### Elastic constant C12, transverse speed of sound, volume per atom and elastic constant C11 for crystals of space group R3m that contain antimony

The following elastic constant C12, transverse speed of sound, volume per atom and elastic constant C11 of 14 crystals of space group R3m that contain antimony come from calculations I ran in UPET with PET-OMat-S.

\begin{tabular}{lrrrr}
\hline
crystal & C12 (GPa) & transverse speed of sound (km/s) & volume per atom (Å³) & C11 (GPa) \\
\hline
B5SbAs3P & 51.5 & 4.70 & 14.40 & 275.72 \\
Al2B3Sb5 & 29.3 & 2.68 & 22.74 & 110.35 \\
Ga7Sb2As2P3 & 33.0 & 2.74 & 24.18 & 109.43 \\
AlGa6Sb3As4 & 30.9 & 2.54 & 26.36 & 99.04 \\
Al5Sb3As2 & 33.6 & 2.82 & 27.48 & 99.98 \\
Ga6InSb4As3 & 28.5 & 2.26 & 28.25 & 83.48 \\
Ga3InBSb5 & 30.1 & 2.13 & 28.83 & 79.88 \\
Al3Ga4Sb7 & 28.2 & 2.45 & 30.10 & 90.40 \\
Ga4In4Bi3SbAs4 & 28.2 & 1.98 & 31.10 & 78.47 \\
Al2Ga2InSb5 & 26.0 & 2.25 & 31.37 & 79.13 \\
PdSnSb2 & 41.4 & 1.08 & 31.51 & 60.60 \\
GaInSb2 & 26.8 & 1.96 & 33.32 & 70.99 \\
In5Sb4P & 28.8 & 1.87 & 34.47 & 67.97 \\
In5Sb4As & 29.4 & 1.80 & 35.15 & 67.55 \\
\hline
\end{tabular}

B5SbAs3P has the highest transverse speed of sound in the table, at 4.70 km/s, and PdSnSb2 the lowest, at 1.08 km/s. On the whole, the elastic constant C11 rises with the transverse speed of sound, though not for every pair. Al5Sb3As2 goes against this. Its transverse speed of sound is higher than that of Al2B3Sb5 (2.82 km/s against 2.68 km/s), yet its elastic constant C11 is lower (99.98 GPa against 110.35 GPa). Averaged over the 3 crystals that contain boron, the transverse speed of sound is 3.17 km/s. For the rest it is 2.16 km/s.